Computed values of minimum direct gap and electron affinity for films that contain silicon

Calculations with r2SCAN+rVV10 in VASP 6.6.1 yield the minimum direct gap and electron affinity of 10 films that contain silicon, which the table collects. The structures entering these calculations are those obtained earlier by relaxation with r2SCAN.

\begin{tabular}{lrrrr}
\hline
crystal & crystal structure & film & minimum direct gap (eV) & electron affinity (eV) \\
\hline
MgSiO3(11-20) & R3c & 9.7 Å & 4.31 & 2.47 \\
Si5Sn(010) & Imm2 & 5.9 Å, H-capped & 1.32 & 3.15 \\
SiSn(11-20) & wurtzite & 8.4 Å, H-capped & 2.01 & 3.18 \\
SiGeSn(11-20) & P3m1 & 6.2 Å, H-capped & 1.62 & 3.21 \\
SiGe(110) & zinc blende & 7.9 Å, H-capped & 1.45 & 3.27 \\
MgSiN2(11-20) & R-3m & 4.2 Å & 0.83 & 3.31 \\
SiGe2C(11-20) & P3m1 & 3.5 Å & 0.19 & 4.40 \\
SiO2(0001) & P3\_221 & 5.5 Å & 4.28 & 4.41 \\
MgSiAs2(110) & I-42d & 6.3 Å & 0.59 & 4.68 \\
SnSiO4(010) & P2\_12\_12 & 4.9 Å & 3.64 & 4.79 \\
\hline
\end{tabular}

The minimum direct gap ranges from 0.19 eV for SiGe2C(11-20) to 4.31 eV for MgSiO3(11-20). Knowing the electron affinity of a crystal here says little about its minimum direct gap.